**Crystals with the rock-salt structure and their calculated density and lattice parameter a**

The following table reports calculated density and lattice parameter a for 14 crystals with the rock-salt structure. The calculations were made with PBEsol+D3(BJ)+ATM, and GPAW was used throughout. The column of mean atomic mass is derived from the chemical formulae rather than from the calculations.

\begin{tabular}{lrrr}
\hline
crystal & mean atomic mass (u) & density (g/cm³) & a (Å) \\
\hline
PbTe & 167.4 & 8.7 & 6.343 \\
CsH & 67.0 & 3.9 & 6.124 \\
MgSe & 51.6 & 4.4 & 5.386 \\
KF & 29.0 & 2.7 & 5.201 \\
MgS & 28.2 & 2.8 & 5.126 \\
ZrS & 61.6 & 6.1 & 5.112 \\
LiCl & 21.2 & 2.3 & 4.993 \\
CaO & 28.0 & 3.5 & 4.736 \\
ZrC & 51.6 & 6.9 & 4.635 \\
HfN & 96.2 & 14.2 & 4.480 \\
TaN & 97.5 & 15.7 & 4.351 \\
CoO & 37.5 & 6.5 & 4.252 \\
NiO & 37.3 & 7.0 & 4.130 \\
LiH & 4.0 & 0.9 & 3.903 \\
\hline
\end{tabular}

The values of density lie between 0.9 g/cm³, found for LiH, and 15.7 g/cm³, found for TaN. In general, a higher mean atomic mass is accompanied by a higher density, though the relation is not strict. An exception is found in CsH and NiO. The mean atomic mass of CsH is higher (67.0 u against 37.3 u), but its density, at 3.9 g/cm³, is lower than that of NiO, at 7.0 g/cm³. The volume per atom of CsH is 28.7 Å³, while that of NiO is 8.8 Å³. This difference accounts for the lower density of CsH, even though its atoms are heavier.